The values in this table are calculated mean nearest-neighbour distance and density of states near the Fermi level for 6 crystals of space group P4/mbm, obtained with PBEsol as implemented in VASP. The mean atomic mass is taken from the formula rather than from the calculations.

| crystal | mean atomic mass (u) | mean nearest-neighbour distance (Å) | DOS within 0.2 eV of the Fermi level (states/eV per atom) |
|---|---|---|---|
| Ti2VSi2 | 41 | 2.45 | 0.5 |
| Zr2TiSi2 | 57 | 2.58 | 1.0 |
| Mo3C2 | 62 | 2.24 | 0.6 |
| La2MgGe2 | 89 | 2.85 | 0.4 |
| Pr2Ge2Sn | 109 | 2.80 | 3.1 |
| Gd2Pd2Pb | 147 | 2.86 | 0.6 |

A higher mean atomic mass is, as a rule, accompanied by a larger mean nearest-neighbour distance. Mo3C2 and Ti2VSi2 go against this tendency. The mean atomic mass of Mo3C2 is higher (62 u against 41 u), yet its mean nearest-neighbour distance is smaller: 2.24 Å against 2.45 Å. Gd2Pd2Pb has the largest mean nearest-neighbour distance, 2.86 Å, while Mo3C2 has the smallest, 2.24 Å.